For 12 crystals of space group P1 that contain sulfur, the band gap, density and volume per atom were calculated with LDA using CP2K 2026.2, and the results are collected in the following table.

| crystal | band gap (eV) | density (g/cm³) | volume per atom (Å³) |
|---|---|---|---|
| Ga2In6Te6SeS | 0.0 | 6.8 | 26.169 |
| GaIn3Te3S | 0.0 | 6.7 | 25.851 |
| Si2Se3S | 1.8 | 3.5 | 25.587 |
| Al3GaTeSeS2 | 1.5 | 3.5 | 24.903 |
| Al3Ga5Te2Se2S4 | 1.3 | 4.1 | 24.863 |
| AlGa3TeSeS2 | 1.3 | 4.3 | 24.750 |
| Ga2CuAgTe2SeS | 0.2 | 5.8 | 24.099 |
| GeSeS | 1.5 | 4.3 | 23.642 |
| SnSeS | 0.5 | 5.5 | 23.105 |
| GaAg2BSe3S | 1.0 | 5.9 | 19.963 |
| GaAg2BSeS3 | 1.4 | 5.3 | 18.453 |
| Mo3Se2S4 | 0.7 | 5.9 | 17.842 |

- For Ga2CuAgTe2SeS, the density is 5.8 g/cm³ and the band gap is 0.2 eV. For GaAg2BSe3S, the density is nearly the same at 5.9 g/cm³, while the band gap is clearly different at 1.0 eV.
- On the whole, a higher density goes with a smaller band gap in this table.
- GaAg2BSe3S and SnSeS run against this tendency: the density of GaAg2BSe3S is higher (5.9 g/cm³ against 5.5 g/cm³), yet its band gap is larger (1.0 eV against 0.5 eV).
- A mean density of 4.0 g/cm³ is found for the 3 crystals that contain aluminium, compared with 5.5 g/cm³ for the others.